Crystals of space group P-43m that contain phosphorus: Young's modulus, band gap and Debye temperature

I ran r2SCAN calculations in the unnamed plane-wave code for 6 crystals of space group P-43m that contain phosphorus. The table gives their Young's modulus, band gap and Debye temperature.

| crystal | Young's modulus (GPa) | band gap (eV) | elastic Debye temperature (K) |
|---|---|---|---|
| B4PN3 | 627 | 2.1 | 1537.21 |
| Li4Zn4AsP3 | 129 | 1.3 | 482.42 |
| Li4Zn4As3P | 117 | 1.4 | 424.52 |
| In4PN3 | 119 | 0.0 | 343.26 |
| In4P3N | 93 | 0.0 | 309.28 |
| In4As3P | 78 | 0.3 | 260.44 |

B4PN3 comes out with the highest Young's modulus, 627 GPa. At the other end is In4As3P, with 78 GPa. Crystals with a higher Young's modulus mostly have a higher Debye temperature as well. It is a tendency, not a strict rule. Against this, In4PN3 has a higher Young's modulus than Li4Zn4As3P (119 GPa against 117 GPa). Its Debye temperature, 343.26 K, is lower than that of Li4Zn4As3P, 424.52 K. For the 3 crystals that contain indium, I get a mean Young's modulus of 97 GPa. The remaining ones give 291 GPa.